### Density and lattice parameter a of crystals of space group Pm that contain carbon, calculated values

The table lists the density and lattice parameter a of 10 crystals of space group Pm that contain carbon, calculated with SevenNet-l3i5 in SevenNet. Unlike the other columns, the mean atomic mass is determined by the formula alone.

| crystal | mean atomic mass (u) | density (g/cm³) | a (Å) |
|---|---|---|---|
| Si3GeC2N8 | 21 | 3.7 | 7.37 |
| Si3Ge2CN8 | 25 | 4.0 | 7.61 |
| Ta2W3C2N3 | 98 | 15.2 | 5.08 |
| Si3C3N8 | 17 | 3.3 | 6.97 |
| Nb2W3C2N3 | 80 | 12.4 | 5.10 |
| V2W3C2N3 | 72 | 12.1 | 4.94 |
| Ta2WCN2 | 98 | 14.0 | 5.24 |
| Si6GeC | 32 | 2.9 | 6.18 |
| Ti4Nb2C3N3 | 38 | 6.1 | 5.35 |
| Hf4Ti2C3N3 | 74 | 10.7 | 5.52 |

Among the crystals listed, Si3Ge2CN8 has the largest lattice parameter a (7.61 Å) and V2W3C2N3 the smallest (4.94 Å). The table shows lattice parameter a and mean atomic mass moving in opposite directions: where the lattice parameter a is larger, the mean atomic mass is mostly lower.

Ta2WCN2 and V2W3C2N3 run against this tendency. The lattice parameter a of Ta2WCN2 is larger (5.24 Å against 4.94 Å), yet its mean atomic mass is higher (98 u against 72 u). A mean lattice parameter a of 7.03 Å is found for the 4 entries that contain silicon, as against 5.21 Å for the others.